The volume per atom, effective hole mass and formation energy of crystals of space group Pmmm, as calculated

Here are 8 crystals of space group Pmmm with their volume per atom, effective hole mass and formation energy, calculated with PBEsol using VASP 6.6.1. The average atomic mass column needs no calculation beyond the formula itself.

\begin{tabular}{lrrrr}
\hline
crystal & volume per atom (Å³) & hole mass (mₑ) & formation energy (eV/atom) & mean atomic mass (u) \\
\hline
Cs2Pb2I3Cl3 & 42.03 & 0.153 & -1.3410 & 117 \\
Ca6As2Br3Cl3 & 27.58 & 0.358 & -1.9614 & 53 \\
ZrSiGeSnO8 & 10.72 & 2.089 & -2.2850 & 37 \\
HfTiO4 & 11.40 & 2.193 & -3.3409 & 48 \\
SrHfTiPbO6 & 12.87 & 0.488 & -2.9365 & 62 \\
ZrHfGeSnO8 & 11.78 & 1.886 & -2.6090 & 49 \\
Zr2SiGeO8 & 10.90 & 2.382 & -2.6909 & 34 \\
Ti3GeO8 & 10.15 & 2.011 & -2.8013 & 29 \\
\hline
\end{tabular}

On the whole, the volume per atom rises with the mean atomic mass in this table. Compare ZrSiGeSnO8 with Zr2SiGeO8. The mean atomic mass of ZrSiGeSnO8 is higher (37 u against 34 u), and still its volume per atom of 10.72 Å³ is smaller than that of Zr2SiGeO8, which is 10.90 Å³. Looking at volume per atom, Cs2Pb2I3Cl3 comes out highest at 42.03 Å³ and Ti3GeO8 lowest at 10.15 Å³.

Whether all of these crystals can be made is not something these calculations tell us. Some are known only on paper.